**Formation energies for a set of crystals of space group C2/m that contain nitrogen**

Calculations with PBEsol in GPAW were carried out for 7 crystals of space group C2/m that contain nitrogen, and the resulting formation energies are collected in the table. Unlike the other columns, the mean atomic mass is taken from the formula rather than from the calculations.

```
crystal	mean atomic mass (u)	formation energy (eV/atom)
YAl4N5	26.7	-1.2869
ScAlInN3	38.1	-0.9651
YInN2	57.9	-0.8396
TiW5N6	87.6	-0.3906
ZrW5N6	91.2	-0.3702
HfW5N6	98.5	-0.3653
Ta4Ru2N3	107.6	-0.6752
```

The highest formation energy in the table is found for HfW5N6 (−0.3653 eV/atom), and the lowest formation energy for YAl4N5 (−1.2869 eV/atom). Where a crystal has a higher mean atomic mass than another, its formation energy is in most cases higher as well. A counterexample is given by Ta4Ru2N3 and ZrW5N6. Although Ta4Ru2N3 has the higher mean atomic mass (107.6 u against 91.2 u), a lower formation energy is obtained for it (−0.6752 eV/atom against −0.3702 eV/atom). Of the crystals listed, 3 contain tungsten. Their mean formation energy is −0.3754 eV/atom, against −0.9417 eV/atom for the remainder.